The table below gives the maximum gap near the Fermi level and maximum shift of a host atom of 16 copper interstitials, which I calculated with rev-vdW-DF2 in VASP.

```
crystal    crystal structure                                                                     defect  max. gap near the Fermi level (eV)  max. shift of a host atom (Å)
WO2                 P6_3/mmc                                          Cu interstitial, cell of 25 atoms                                 1.0                          0.839
PbI2               CdI2 type  Cu interstitial, −3% biaxial strain in the (0001) plane, cell of 28 atoms                                 1.0                          0.391
PbBi2Te4                R-3m                                          Cu interstitial, cell of 29 atoms                                 0.5                          0.335
Mg3ICl5                 P31m                                          Cu interstitial, cell of 28 atoms                                 1.5                          0.318
Pb2SeS                P4/nmm                                          Cu interstitial, cell of 33 atoms                                 0.3                          0.249
HfSnSe4                P-3m1                                          Cu interstitial, cell of 25 atoms                                 0.2                          0.213
SnPb2O3               P2_1/m                                          Cu interstitial, cell of 25 atoms                                 0.3                          0.207
MoS2                P6_3/mmc                                          Cu interstitial, cell of 25 atoms                                 0.6                          0.183
WMoS4                   Pmma                                          Cu interstitial, cell of 25 atoms                                 0.6                          0.182
WS2                 P6_3/mmc                                          Cu interstitial, cell of 25 atoms                                 0.7                          0.180
TaI2Cl2                 Immm                                          Cu interstitial, cell of 31 atoms                                 0.8                          0.177
WMoSe2S2                P3m1                                          Cu interstitial, cell of 25 atoms                                 0.5                          0.171
WMo3Se7S                P3m1                                          Cu interstitial, cell of 37 atoms                                 0.4                          0.155
MgCl2              CdI2 type                                          Cu interstitial, cell of 28 atoms                                 2.1                          0.120
MoTeSe                 P-3m1                                          Cu interstitial, cell of 25 atoms                                 0.3                          0.099
Sc2Ge2Te5              P-3m1                                          Cu interstitial, cell of 37 atoms                                 0.6                          0.071
```

The Cu interstitial in WO2 has the largest maximum shift of a host atom in the table, at 0.839 Å, and the Cu interstitial in Sc2Ge2Te5 the smallest, at 0.071 Å. For these crystals, maximum shift of a host atom and maximum gap near the Fermi level appear unrelated.